### Crystals with the wurtzite structure: lattice parameter a and density

For 6 crystals with the wurtzite structure, we calculated the lattice parameter a and density with Stillinger-Weber, using LAMMPS. The results are collected in the table that follows. The mean atomic mass was not computed in the calculations but derived from the formula.

<table>
<tr><th>crystal</th><th>a (Å)</th><th>density (g/cm³)</th><th>mean atomic mass (u)</th></tr>
<tr><td>ZnS</td><td>3.8227</td><td>4.10</td><td>48.7</td></tr>
<tr><td>ZnSe</td><td>4.0086</td><td>5.26</td><td>72.2</td></tr>
<tr><td>CdSe</td><td>4.2778</td><td>5.74</td><td>95.7</td></tr>
<tr><td>HgSe</td><td>4.3020</td><td>8.25</td><td>139.8</td></tr>
<tr><td>HgTe</td><td>4.5680</td><td>8.09</td><td>164.1</td></tr>
<tr><td>CdTe</td><td>4.5812</td><td>5.86</td><td>120.0</td></tr>
</table>

Crystals with a larger lattice parameter a tend to have a higher mean atomic mass as well. One exception is CdTe. Its lattice parameter a of 4.5812 Å is larger than the 4.3020 Å of HgSe, but its mean atomic mass, at 120.0 u, is lower than that of HgSe, at 139.8 u. The largest lattice parameter a belongs to CdTe (4.5812 Å), while ZnS has the smallest (3.8227 Å). In the series ZnSe 4.0086 Å, CdSe 4.2778 Å, HgSe 4.3020 Å, only one element changes, moving down a group of the periodic table, and the lattice parameter a rises at every step.